**Table of shear modulus, bulk modulus, density and mean nearest-neighbour distance for crystals of three elements**

This table holds calculated shear modulus, bulk modulus, density and mean nearest-neighbour distance for 14 crystals of three elements. The method is rigid-ion Morse, the program LAMMPS 22 Jul 2025.

```
crystal            shear modulus (GPa)  bulk modulus (GPa)  density (g/cm³)  mean nearest-neighbour distance (Å)
SiGeO4 (P2_1/c)                  152.8              290.68              5.1                                1.834
LiAl5O8 (Pmna)                   112.6              241.88              3.7                                1.789
MgAl2O4 (Imma)                   107.9              224.04              3.7                                1.815
MgAl2O4 (R3m)                     89.4              213.54              3.6                                1.851
ZnGeO3 (R-3)                      88.4              191.98              6.4                                1.873
Al4SnO8 (C2/m)                    86.5              187.23              4.4                                1.791
Mg5Zn2O7 (C2/m)                  104.1              174.00              4.6                                2.097
Mg2Ge3O8 (P6_3mc)                 67.5              167.68              4.8                                1.899
SrZrO3 (Pnma)                     88.7              157.21              5.4                                2.195
Mg3SiO5 (P4/nmm)                  71.0              146.26              3.1                                1.797
SrMg3O4 (Pm-3m)                   69.7              117.71              3.9                                2.288
SrZnO2 (P4/mmm)                   53.6               91.88              5.5                                2.406
Ti2SnO6 (C222)                    12.9               83.41              2.8                                1.794
Si3Ge2O10 (Imm2)                  25.8               64.48              1.8                                1.630
```

The highest bulk modulus in the table belongs to SiGeO4, 290.68 GPa, the lowest to Si3Ge2O10, 64.48 GPa. Shear modulus and bulk modulus tend to rise together, with a higher shear modulus mostly paired with a higher bulk modulus. Against this tendency, Mg5Zn2O7 has a higher shear modulus than ZnGeO3 (104.1 GPa against 88.4 GPa) and yet a lower bulk modulus (174.00 GPa against 191.98 GPa). The mean bulk modulus is 216.67 GPa among the 4 crystals that contain aluminium and 148.53 GPa among the rest.